Table of crystals of space group Fm-3m with their minimum optical phonon frequency and effective hole mass

Here are 8 crystals of space group Fm-3m with their minimum optical phonon frequency and effective hole mass. The values come from PBEsol calculations run in the unnamed code. The mean atomic mass column comes straight from the formula, not from the calculations.

| crystal | min. optical phonon at Γ (cm⁻¹) | hole mass (mₑ) | mean atomic mass (u) |
|---|---|---|---|
| MgSn2TeO6 | −149.8 | 0.53 | 48.5 |
| LaNbSn2O6 | −233.2 | 0.46 | 56.5 |
| Ba2TaAsO6 | −154.1 | 0.33 | 62.7 |
| Sr2HfPbO6 | −190.6 | 1.23 | 65.7 |
| LiRePb2O6 | −151.6 | 0.45 | 70.4 |
| HfTiPb2O6 | −136.2 | 0.44 | 73.7 |
| Cs2PtCl6 | 48.9 | 3.31 | 74.8 |
| Ba2TaBiO6 | −143.0 | 0.35 | 76.1 |

The minimum optical phonon frequency ranges from −233.2 cm⁻¹ for LaNbSn2O6 up to 48.9 cm⁻¹ for Cs2PtCl6. There is a general tendency for the mean atomic mass to be higher where the minimum optical phonon frequency is higher, with some exceptions. It doesn't hold for MgSn2TeO6 and Sr2HfPbO6. With −149.8 cm⁻¹ against −190.6 cm⁻¹, MgSn2TeO6 has the higher minimum optical phonon frequency of the two, yet its mean atomic mass (48.5 u) is lower than that of Sr2HfPbO6 (65.7 u). Compare MgSn2TeO6 (minimum optical phonon frequency −149.8 cm⁻¹, mean atomic mass 48.5 u) with LiRePb2O6 (minimum optical phonon frequency −151.6 cm⁻¹, mean atomic mass 70.4 u): close in the first, clearly apart in the second. One thing to keep in mind with these phonon frequencies: the negative ones stand for imaginary frequencies, which point to the structure being unstable in this form.